Using the unnamed code with PBEsol, the maximum shift of a host atom, gap between filled and empty levels and defect formation energy were calculated for 11 point defects in crystals that contain phosphorus, and the results are gathered in the table.

```
crystal        crystal structure                                             defect  max. shift of a host atom (Å)  gap between filled and empty levels (eV)  defect formation energy (eV)
Ga4SbAsP2                    I-4                Ga-on-As antisite, cell of 40 atoms                          0.153                                     0.000                         1.855
AlGa3SbAs2P                   Cm                        P vacancy, cell of 31 atoms                          0.930                                     0.000                         3.150
Cd2AsP3                       C2                   P interstitial, cell of 25 atoms                          1.757                                     0.000                         1.696
AlGa2In2P5                    Cm                  Cu interstitial, cell of 31 atoms                          0.061                                     0.000                         1.803
In7As6P                       R3         In vacancy (site 1 of 3), cell of 27 atoms                          0.385                                     0.000                         3.554
GaInP2                      P3m1                 P-on-In antisite, cell of 36 atoms                          0.237                                     0.053                         1.673
IrGeP                     Pmn2_1                       Ge vacancy, cell of 23 atoms                          0.305                                     0.098                         2.896
CaFeP2O7                     P-1                Ca-on-Fe antisite, cell of 44 atoms                          0.287                                     0.357                        −5.102
ZnSnAsP                       Cc                   O interstitial, cell of 33 atoms                          0.542                                     0.405                        −1.450
AlGaIn4P6                     Cm  Ga-on-In antisite (site 2 of 4), cell of 36 atoms                          0.155                                     0.972                        −0.334
Al3Ga2InAs2P4                 P1  In-on-Al antisite (site 3 of 3), cell of 36 atoms                          0.141                                     1.292                         0.730
```

On average, the gap between filled and empty levels comes to 0.566 eV for the 4 crystals that contain aluminium and to 0.130 eV for the others. Broadly, crystals with a larger gap between filled and empty levels tend to have a lower defect formation energy. Still, there are departures from the trend, such as the Ge vacancy in IrGeP and the P interstitial in Cd2AsP3. Here the Ge vacancy in IrGeP has the larger gap between filled and empty levels, at 0.098 eV against 0.000 eV, while its defect formation energy is higher, at 2.896 eV against 1.696 eV. The energies below are for neutral defects, where atoms are exchanged with the pure elements.